### The layer spacing, mean nearest-neighbour distance and energy above the bulk of sheets that contain hafnium

This table brings together 8 sheets that contain hafnium and their layer spacing, mean nearest-neighbour distance and energy above the bulk. The numbers come from PET-MAD-S 1.6+D3(BJ) calculations run in UPET 0.3.1.

```
crystal,form,layer spacing (Å),mean nearest-neighbour distance (Å),energy above the bulk (J/m²)
ZrHf3Se7S,2 layers,6.179,2.63,0.337
Hf2Se3S3,2 layers,9.105,2.43,0.340
Hf4TiSe10,2 layers,6.175,2.63,0.368
Hf3Se2S4,2 layers,6.014,2.56,0.349
Hf3TiS8,2 layers,5.812,2.48,0.395
HfS2,2 layers,5.847,2.54,0.354
HfSe2,4 layers,6.214,2.66,0.345
Hf2TiS6,2 layers,5.803,2.48,0.407
```

A larger layer spacing mostly goes with a lower energy above the bulk in this table, although the trend is not strict. Not all crystals follow this pattern. The layer spacing is larger for Hf2Se3S3 (9.105 Å) than for ZrHf3Se7S (6.179 Å), whereas the energy above the bulk of Hf2Se3S3 (0.340 J/m²) is higher than that of ZrHf3Se7S (0.337 J/m²).